# Results for lattice parameter c, mean nearest-neighbour distance and band gap of crystals of space group Cc that contain nitrogen

For 10 crystals of space group Cc that contain nitrogen, the lattice parameter c, mean nearest-neighbour distance and band gap were calculated with PBE in VASP, and the results are collected in the following table. A band gap calculated with PBE is usually smaller than the measured one.

| crystal | c (Å) | mean nearest-neighbour distance (Å) | band gap (eV) |
|---|---|---|---|
| TiGeN2O | 5.2993 | 1.82 | 2.51 |
| HfSiN2O | 5.3726 | 1.73 | 3.82 |
| ZrSiN2O | 5.3798 | 1.74 | 3.34 |
| HfGeN2O | 5.4611 | 1.84 | 3.34 |
| Si5GeN8 | 5.7188 | 1.75 | 4.10 |
| TiSi2N4 | 5.7297 | 1.76 | 1.81 |
| Zr2N2O | 5.8967 | 2.07 | 2.06 |
| ScAl2N3 | 5.9294 | 1.93 | 2.94 |
| Na3WN3 | 6.4313 | 2.11 | 1.78 |
| In5AsP3N | 7.0866 | 2.44 | 0.00 |

As a rule, though not without exceptions, the crystals with the larger mean nearest-neighbour distances are also those with the larger lattice parameters c. Comparison of TiGeN2O with ZrSiN2O shows a departure from this pattern. The mean nearest-neighbour distance of TiGeN2O is larger (1.82 Å compared with 1.74 Å), whereas its lattice parameter c is smaller (5.2993 Å compared with 5.3798 Å). At one end of the range lies In5AsP3N, with a mean nearest-neighbour distance of 2.44 Å, and at the other end lies HfSiN2O, with a mean nearest-neighbour distance of 1.73 Å.